Crystals of space group P3m1 and their elastic constant C13, volume per atom and elastic constant C11

Each row is one of 7 crystals of space group P3m1, and the columns give its elastic constant C13, volume per atom and elastic constant C11 as calculated with PET-MAD-S 1.6 using UPET.

| crystal | C13 (GPa) | volume per atom (Å³) | C11 (GPa) |
|---|---|---|---|
| TaSbC2 | 8 | 17.04 | 214 |
| Si4Ge7Sn | 29 | 22.87 | 126 |
| Zr4Ge3Sn | 73 | 22.23 | 100 |
| MgHg5Se3S3 | 36 | 27.34 | 70 |
| CaPb2SbP | 15 | 31.15 | 62 |
| MgBeHg2Te4 | 26 | 31.85 | 58 |
| MgHgTeSe | 27 | 31.53 | 56 |

The volume per atom ranges from 17.04 Å³ for TaSbC2 up to 31.85 Å³ for MgBeHg2Te4. As a rule, the higher the elastic constant C11, the smaller the volume per atom, though not without exceptions. An exception is Si4Ge7Sn: its elastic constant C11 is higher than that of Zr4Ge3Sn (126 GPa against 100 GPa), yet its volume per atom is larger (22.87 Å³ against 22.23 Å³). Take the 3 crystals that contain mercury. Their mean volume per atom is 30.24 Å³, against 23.32 Å³ for the others.